**Crystals of space group R-3c: band gaps**

For 19 crystals of space group R-3c the calculated band gaps are given below. The calculations used PBEsol and were run in VASP. Structural relaxation was done beforehand with PBE. The mean atomic mass is fixed by the formula and is not an output of the calculations.

| crystal | band gap (eV) | mean atomic mass (u) |
|---|---|---|
| YAlO3 | 5.013 | 32.8 |
| Y2O3 | 4.384 | 45.2 |
| Sc2O3 | 4.116 | 27.6 |
| ScBO3 | 4.110 | 20.8 |
| LuScO3 | 3.422 | 53.6 |
| Ba4HfO6 | 3.033 | 74.9 |
| InBO3 | 2.591 | 34.7 |
| LiNbO3 | 2.361 | 29.6 |
| Ga2O3 | 2.330 | 37.5 |
| LuScS3 | 1.577 | 63.2 |
| LuScSe3 | 0.987 | 91.4 |
| In2O3 | 0.903 | 55.5 |
| LiBiO3 | 0.541 | 52.8 |
| Rh2S3 | 0.405 | 60.4 |
| Co2O3 | 0.358 | 33.2 |
| CuBiO3 | 0.000 | 64.1 |
| Ti2O3 | 0.000 | 28.7 |
| Ni2O3 | 0.000 | 33.1 |
| CoF3 | 0.000 | 29.0 |

Sorting by band gap does not bring the mean atomic masses into any recognisable order. Down the group the band gap decreases step by step: LuScO3 3.422 eV, LuScS3 1.577 eV, LuScSe3 0.987 eV.

PBEsol usually gives band gaps that are smaller than those found by measurement.